We ran PET-OMat-S calculations in UPET 0.3.1 for 21 crystals of three elements. The table gives the resulting maximum zone-centre phonon frequency without LO shift and formation energy for each of them.

```json
[
  {"crystal": "Hg5TeS4 (I-4m2)", "max. phonon at Γ, no LO shift (cm⁻¹)": 239, "formation energy (eV/atom)": -0.117},
  {"crystal": "CaFe2P2 (I4/mmm)", "max. phonon at Γ, no LO shift (cm⁻¹)": 413, "formation energy (eV/atom)": -0.860},
  {"crystal": "NiAuSi2 (Pmn2_1)", "max. phonon at Γ, no LO shift (cm⁻¹)": 375, "formation energy (eV/atom)": -0.090},
  {"crystal": "Fe2NiRh (P4/mmm)", "max. phonon at Γ, no LO shift (cm⁻¹)": 242, "formation energy (eV/atom)": 0.000},
  {"crystal": "Ni6Cu2C (Fm-3m)", "max. phonon at Γ, no LO shift (cm⁻¹)": 656, "formation energy (eV/atom)": -0.003},
  {"crystal": "PdWSi (half-Heusler)", "max. phonon at Γ, no LO shift (cm⁻¹)": 215, "formation energy (eV/atom)": 0.546},
  {"crystal": "Ta3V3N4 (P4mm)", "max. phonon at Γ, no LO shift (cm⁻¹)": 661, "formation energy (eV/atom)": -0.942},
  {"crystal": "ZrHf3N4 (Imm2)", "max. phonon at Γ, no LO shift (cm⁻¹)": 630, "formation energy (eV/atom)": -1.775},
  {"crystal": "Al4GaAs5 (Imm2)", "max. phonon at Γ, no LO shift (cm⁻¹)": 356, "formation energy (eV/atom)": -0.450},
  {"crystal": "AlNiPt (I4mm)", "max. phonon at Γ, no LO shift (cm⁻¹)": 322, "formation energy (eV/atom)": -0.641},
  {"crystal": "Fe3CoPd2 (P3m1)", "max. phonon at Γ, no LO shift (cm⁻¹)": 250, "formation energy (eV/atom)": 0.065},
  {"crystal": "AlIn3As4 (P-43m)", "max. phonon at Γ, no LO shift (cm⁻¹)": 311, "formation energy (eV/atom)": -0.286},
  {"crystal": "Sc4AlN5 (I4/m)", "max. phonon at Γ, no LO shift (cm⁻¹)": 583, "formation energy (eV/atom)": -1.755},
  {"crystal": "Al3PtRu2 (Cmmm)", "max. phonon at Γ, no LO shift (cm⁻¹)": 340, "formation energy (eV/atom)": -0.856},
  {"crystal": "MnFe14Co (Cmmm)", "max. phonon at Γ, no LO shift (cm⁻¹)": 312, "formation energy (eV/atom)": 0.006},
  {"crystal": "K6MnCl8 (Fm-3m)", "max. phonon at Γ, no LO shift (cm⁻¹)": 186, "formation energy (eV/atom)": -1.946},
  {"crystal": "CaGeN2 (R-3m)", "max. phonon at Γ, no LO shift (cm⁻¹)": 931, "formation energy (eV/atom)": -0.257},
  {"crystal": "Al5Cu4Rh3 (Cmm2)", "max. phonon at Γ, no LO shift (cm⁻¹)": 378, "formation energy (eV/atom)": -0.230},
  {"crystal": "SrCd3Se4 (Pm-3m)", "max. phonon at Γ, no LO shift (cm⁻¹)": 210, "formation energy (eV/atom)": -0.812},
  {"crystal": "OsBC (P-6m2)", "max. phonon at Γ, no LO shift (cm⁻¹)": 1175, "formation energy (eV/atom)": 0.836},
  {"crystal": "Nb4Ir3P8 (P-4m2)", "max. phonon at Γ, no LO shift (cm⁻¹)": 370, "formation energy (eV/atom)": -0.461}
]
```

- The highest formation energy in the table belongs to OsBC, with 0.836 eV/atom, and the lowest to K6MnCl8, with -1.946 eV/atom.
- The maximum zone-centre phonon frequency without LO shift does not follow the formation energy in any clear way in this set.
- If you take only the 4 crystals that contain nitrogen, the mean formation energy is -1.182 eV/atom, compared with -0.312 eV/atom for the rest.